Crystals with the rutile structure: computed lattice parameter c and mean nearest-neighbour distance

For 7 crystals with the rutile structure, the lattice parameter c and mean nearest-neighbour distance were obtained from PET-OMat-S calculations carried out in UPET, and the results are compiled below.

| crystal | c (Å) | mean nearest-neighbour distance (Å) |
|---|---|---|
| ReO2 | 2.70 | 1.966 |
| SnO2 | 3.24 | 2.091 |
| GeO2 | 2.90 | 1.899 |
| PbO2 | 3.43 | 2.203 |
| RuO2 | 3.14 | 1.955 |
| CO2 | 2.16 | 1.469 |
| SiO2 | 2.69 | 1.774 |

The largest mean nearest-neighbour distance is found for PbO2 (2.203 Å), the smallest for CO2 (1.469 Å). In most cases, the lattice parameter c is larger where the mean nearest-neighbour distance is larger. One counterexample is found in ReO2, whose mean nearest-neighbour distance is larger than that of GeO2 (1.966 Å against 1.899 Å) while its lattice parameter c is smaller (2.70 Å against 2.90 Å). The mean nearest-neighbour distance increases monotonically in the series CO2 1.469 Å, SiO2 1.774 Å, GeO2 1.899 Å, SnO2 2.091 Å, PbO2 2.203 Å, which differs only in one element taken from successive periods of the same group.